For 9 films with (100) faces that contain oxygen we computed the minimum direct gap and ionisation energy at the PBE0@PBE level in GPAW. The results are given in the following table. We took structures that had already been relaxed with PBE.

```
crystal,crystal structure,film,minimum direct gap (eV),ionisation energy (eV)
Sn3S2O4(100),–,"7 Å, S at the surface",1.79,7.1
NaAuO2(100),C2/m,8.9 Å,3.83,7.2
MgZnO2(100),Pmn2_1,8.3 Å,4.63,7.6
SiGeN2O(100),P2_1,4.8 Å,4.94,8.2
AlNO4(100),I-4,4.6 Å,5.94,9.4
ZrO2(100),P4_2/nmc,3.6 Å,6.29,7.8
HfO2(100),Pca2_1,10.5 Å,6.67,8.7
SiO2(100),I4_1/amd,5.3 Å,6.79,8.7
Al2O3(100),C2/m,11.6 Å,6.95,8.7
```

- The highest ionisation energy in the table belongs to AlNO4(100) (9.4 eV), and the lowest to Sn3S2O4(100) (7.1 eV).
- On the whole, the minimum direct gap goes up with the ionisation energy: where the ionisation energy is higher, the minimum direct gap is mostly larger too.
- The trend does not hold for AlNO4(100) and HfO2(100). The ionisation energy is 9.4 eV for AlNO4(100) and 8.7 eV for HfO2(100), while the minimum direct gap is 5.94 eV for AlNO4(100), which is smaller than the 6.67 eV of HfO2(100).